For 7 crystals with the Heusler structure, the Young's modulus and volume per atom were calculated with LDA in GPAW 26.7.0. The values are collected in the following table.

| crystal | Young's modulus (GPa) | volume per atom (Å³) |
|---|---|---|
| TiZnCu2 | 166.66 | 12.40 |
| HfZnCu2 | 135.04 | 13.62 |
| ZrZnCu2 | 134.17 | 13.86 |
| Ni2AgSn | 103.25 | 13.61 |
| TaGaCu2 | 86.48 | 13.32 |
| MgZnAg2 | 81.78 | 15.52 |
| Cd2AgAu | 54.91 | 17.46 |

Crystals with a larger volume per atom tend to have a lower Young's modulus. The comparison of HfZnCu2 with TaGaCu2 departs from the trend: the volume per atom is 13.62 Å³ for HfZnCu2 and 13.32 Å³ for TaGaCu2, but the Young's modulus is 135.04 GPa and 86.48 GPa, so HfZnCu2 has the higher value. The series TiZnCu2 166.66 GPa, ZrZnCu2 134.17 GPa, HfZnCu2 135.04 GPa differs in only one element, taken from successive rows of the same group. The Young's modulus shows no steady trend along it. Averaged over the 4 crystals that contain copper, the Young's modulus is 130.59 GPa. For the remaining crystals the mean is 79.98 GPa.